The table below lists the effective hole mass and band gap of 18 crystals that contain nitrogen. All values were calculated with r2SCAN in VASP.

```
crystal    structure  hole mass (mₑ)  band gap (eV)
YScAlInN4         Cm             0.7          1.859
HgN2            C2/m             0.5          0.984
BaZrN2        P4/nmm             0.5          1.453
ZnGa2SnN4         Pm             0.3          0.606
CuCSN         P6_3mc             0.8          2.166
Y3Sc2GaN6       P3m1             0.5          0.734
Y3Sc2BN6        P3m1             0.4          0.536
Al5GaN6         P31m             0.7          4.433
GaInN2         P-4m2             0.2          0.641
Y6ScInN8        C2/m             0.6          0.924
Li2ZrN2        P-3m1             0.5          2.111
Na3V6N11        P4bm             1.7          1.027
SiGe5N8        F-43m             0.7          2.473
ScInN2      I4_1/amd             0.6          1.885
Sc7InN8         Cmmm             0.4          0.640
La2HfN2O2      P-6m2             0.6          1.793
HfSi4GeN8         Pm             1.3          3.367
Sc5InN6       P4/mmm             0.4          0.549
```

Broadly, the band gap follows the effective hole mass: a larger effective hole mass mostly goes with a larger band gap. Na3V6N11 and Li2ZrN2 show an exception. The effective hole mass is larger for Na3V6N11 (1.7 mₑ, against 0.5 mₑ for Li2ZrN2), yet the band gap of Na3V6N11 is smaller: 1.027 eV against 2.111 eV. The band gap ranges from 0.536 eV for Y3Sc2BN6 to 4.433 eV for Al5GaN6.